### Band gaps of crystals that contain phosphorus, calculated values

The following table reports calculated band gaps for 8 crystals that contain phosphorus. The calculations were made with rSCAN, and VASP was used throughout. These calculations start from structures that had been relaxed with PBE. The values of mean atomic mass are taken from the formula of each crystal and were not calculated.

```
crystal    structure  band gap (eV)  mean atomic mass (u)
Ba8Bi2AsP       Amm2           0.00                135.21
In5Sb4P          R3m           0.00                109.21
In3SbAsP          Pm           0.00                 95.35
Ga5Sb4P          R3m           0.00                 86.66
In2AsP         P-4m2           0.30                 83.88
In5AsP4          R3m           0.49                 77.29
Al5Sb4P          R3m           0.52                 65.29
Al3PN2        Cmc2_1           3.00                 23.32
```

Crystals with a larger band gap tend, on the whole, to have a lower mean atomic mass.